# Crystals of three elements: effective electron mass and mean nearest-neighbour distance

Listed below are 12 crystals of three elements together with their effective electron mass and mean nearest-neighbour distance, as obtained from calculations with PBEsol in VASP.

| crystal | structure | electron mass (mₑ) | mean nearest-neighbour distance (Å) |
|---|---|---|---|
| ZnCd2Te3 | I-4m2 | 0.06 | 2.73 |
| Zn4CdSe5 | I-4m2 | 0.08 | 2.46 |
| ZnIn2Se4 | P-42m | 0.11 | 2.50 |
| MgZn2O3 | Imm2 | 0.22 | 1.97 |
| In3SbS3 | R3c | 0.27 | 2.62 |
| Mg3Al2S6 | R3 | 0.30 | 2.30 |
| K2IBr | P4/mmm | 0.35 | 3.41 |
| Ba2MgTe3 | P-6 | 0.41 | 2.93 |
| Al5GaN6 | C2/m | 0.44 | 2.02 |
| K4IF3 | Pm-3m | 0.50 | 3.04 |
| Si5PbN8 | I-4 | 0.51 | 1.76 |
| BaSr2O3 | P-3m1 | 0.52 | 2.61 |

The crystals K2IBr and Si5PbN8 mark the two ends of the range in mean nearest-neighbour distance, with 3.41 Å and 1.76 Å, respectively. No clear relation between mean nearest-neighbour distance and effective electron mass can be seen in this table.